# The volume per atom and density of crystals that contain tellurium as calculated

Calculations with PBE+D3(BJ) in GPAW supply the volume per atom and density of 9 crystals that contain tellurium, and the table collects the results. The column for mean atomic mass stands apart from the rest, because it is determined by the formula rather than obtained from the calculations.

| crystal | structure | volume per atom (Å³) | density (g/cm³) | mean atomic mass (u) |
|---|---|---|---|---|
| TiTeS | P3m1 | 21.6 | 5.313 | 69 |
| P2Te3 | Pnma | 25.5 | 5.783 | 89 |
| TeSe | P2 | 28.0 | 6.119 | 103 |
| Sb4Te5Se | C2/m | 30.4 | 6.577 | 120 |
| BiSb3Te4Se2 | Cm | 30.0 | 6.871 | 124 |
| HfSn3Te8 | P-3m1 | 30.1 | 7.145 | 130 |
| VBiTe4 | Pmn2_1 | 28.6 | 7.464 | 128 |
| HfTeSe | P6_3mc | 26.7 | 7.976 | 128 |
| HfTe2 | P6_3mc | 29.0 | 8.272 | 145 |

Crystals with a higher density tend to have a higher mean atomic mass as well, although this is a tendency rather than a strict rule. A counterexample is provided by HfTeSe, whose density of 7.976 g/cm³ is higher than the 7.145 g/cm³ of HfSn3Te8, while its mean atomic mass (128 u) is nevertheless lower than the 130 u of HfSn3Te8. HfSn3Te8 is the less dense of the two even though its atoms are heavier. The reason is that they take up more room, with a volume per atom of 30.1 Å³ against 26.7 Å³ for HfTeSe. Since density is the mean atomic mass divided by the volume per atom, the extra volume more than cancels the extra mass. Among the crystals in the table, 3 contain hafnium. Their mean density is 7.798 g/cm³, whereas the mean for the others is 6.354 g/cm³.